**Films with (110) faces that contain germanium: density of states near the Fermi level and work function**

Each row of the table is one of 10 films with (110) faces that contain germanium. The columns give the density of states near the Fermi level and work function. These are results of PBE calculations in SIESTA 5.4.2.

```
crystal           crystal structure                     film  DOS within 0.2 eV of the Fermi level (states/eV per atom)  work function (eV)
Ge(110)                        Ia-3         10.0 Å, H-capped                                                      0.020                4.29
AlGeAsSe(110)                P4/mmm                    8.2 Å                                                      0.264                4.04
Ni2SiGe(110)                   Pmm2                    6.9 Å                                                      0.377                4.52
TiSiGe(110)                    F222                    6.4 Å                                                      0.473                4.51
MoSiGe(110)                    I4mm                   11.6 Å                                                      0.536                4.02
ScTaGe4(110)                   F222                    8.9 Å                                                      0.536                3.66
Ti3Ni2PtGe6(110)                  –  10 Å, Pt at the surface                                                      0.638                4.43
TiNiGe2(110)                      –  10 Å, Ni at the surface                                                      0.651                4.32
NiRuGe2(110)                 P4/mmm                    8.6 Å                                                      0.666                4.46
IrRu2Ge(110)                      –   8 Å, Ge at the surface                                                      1.339                4.30
```

Compare the density of states near the Fermi level with the work function. No clear pattern appears. Group the crystals by whether they contain nickel. There are 4 that do, with a mean work function of 4.43 eV. The others have a mean work function of 4.14 eV. The largest work function in the table belongs to Ni2SiGe(110), at 4.52 eV. The smallest belongs to ScTaGe4(110), at 3.66 eV.